For 8 crystals of two elements the table gives density of states near the Fermi level and Fermi velocity. The numbers were calculated with LDA, run in FLEUR. Before these calculations, the structures had been relaxed with PBEsol. The formula alone gives the mean atomic mass. It does not depend on the calculations.

| crystal | structure | DOS within 0.2 eV of the Fermi level (states/eV per atom) | mean atomic mass (u) | mean Fermi velocity (×10⁵ m/s) |
|---|---|---|---|---|
| NiS | rock salt | 0.657 | 45 | 7.08 |
| Ta2B | CdI2 type | 0.699 | 124 | 4.01 |
| Al3Ni | C2/m | 0.464 | 35 | 6.70 |
| PdSi | I-4m2 | 0.541 | 67 | 6.83 |
| Ag3Sb | P-6m2 | 0.344 | 111 | 9.73 |
| ScTa | P4/mmm | 1.198 | 113 | 3.55 |
| PdGe2 | fluorite | 0.391 | 84 | 8.68 |
| FeNi3 | Cmmm | 1.111 | 58 | 2.62 |

A higher density of states near the Fermi level usually comes with a lower Fermi velocity here, with some exceptions. Take NiS and Al3Ni: the density of states near the Fermi level is higher for NiS (0.657 states/eV per atom against 0.464 states/eV per atom), but the Fermi velocity is higher (7.08 ×10⁵ m/s against 6.70 ×10⁵ m/s). The highest density of states near the Fermi level belongs to ScTa, at 1.198 states/eV per atom, and the lowest density of states near the Fermi level to Ag3Sb, at 0.344 states/eV per atom.